The workflow computed Poisson's ratio and effective electron mass for 10 crystals that contain tellurium. It used PBE+D3(BJ) as the method and VASP 6.6.1 as the program. The results are collected in the following table. The mean atomic mass is fixed by the composition. The calculations play no part in it.

| crystal | Poisson's ratio | mean atomic mass (u) | electron mass (mₑ) |
|---|---|---|---|
| Ga3InTe2Se2 (P3m1) | 0.244 | 92.1 | 0.086 |
| In4TeSe2S (P3m1) | 0.274 | 97.1 | 0.069 |
| TeSe5 (C2) | 0.235 | 87.1 | 0.079 |
| InBiTeSe2 (R3m) | 0.327 | 121.9 | 0.189 |
| GaInTeSe (R3m) | 0.247 | 97.8 | 0.070 |
| YTeCl (P6_3mc) | 0.272 | 84.0 | 0.567 |
| Bi2Te2ICl (P3m1) | 0.268 | 139.3 | 0.220 |
| Mo2TeSeS2 (R3m) | 0.216 | 77.1 | 0.548 |
| Ga4TeSe3 (P3m1) | 0.234 | 80.4 | 0.082 |
| Mo2TeSe2S (R3m) | 0.207 | 84.9 | 0.692 |

For InBiTeSe2, the Poisson's ratio is 0.327. No other crystal in the table reaches this value. At the other end, Mo2TeSe2S has the lowest Poisson's ratio, 0.207. Crystals with a higher Poisson's ratio mostly have a higher mean atomic mass as well. YTeCl and Ga3InTe2Se2 are an example of an exception. Although the Poisson's ratio of YTeCl is higher, at 0.272 against 0.244, its mean atomic mass is lower, at 84.0 u against 92.1 u.

The results say nothing about whether every crystal can be made. Some of these crystals exist only on paper.